Computed band gap and ionisation energy for a set of films that contain aluminium

The following table gives calculated values for the band gap and ionisation energy of 6 films that contain aluminium. The calculations were carried out in Quantum ESPRESSO with AM05. All structures had been relaxed beforehand, using PBEsol.

```
crystal         crystal structure                     film  band gap (eV)  ionisation energy (eV)
AlInP2(11-20)                 R3m                    8.0 Å           1.40                   5.467
AlGaPN(11-20)                P3m1                    6.9 Å           1.52                   5.180
Al2O3(001)                   C2/m                   10.9 Å           2.72                   6.543
AlGa4P5(11-20)                R3m                    7.7 Å           1.16                   5.355
GaAlSb2(11-20)                R3m                    8.7 Å           0.64                   4.657
Al3GaO6(100)                    –  12 Å, Ga at the surface           3.65                   7.078
```

Broadly speaking, the band gap increases with the ionisation energy in this set, so that a higher ionisation energy generally means a larger band gap. The trend does not hold for AlInP2(11-20) and AlGaPN(11-20). Although the ionisation energy of AlInP2(11-20) is higher (5.467 eV compared with 5.180 eV), its band gap of 1.40 eV is smaller than the 1.52 eV of AlGaPN(11-20). The 3 crystals that contain phosphorus have a mean ionisation energy of 5.334 eV, while the others have a mean of 6.093 eV. Among these crystals, the ionisation energy is highest for Al3GaO6(100) and lowest for GaAlSb2(11-20), with values of 7.078 eV and 4.657 eV respectively.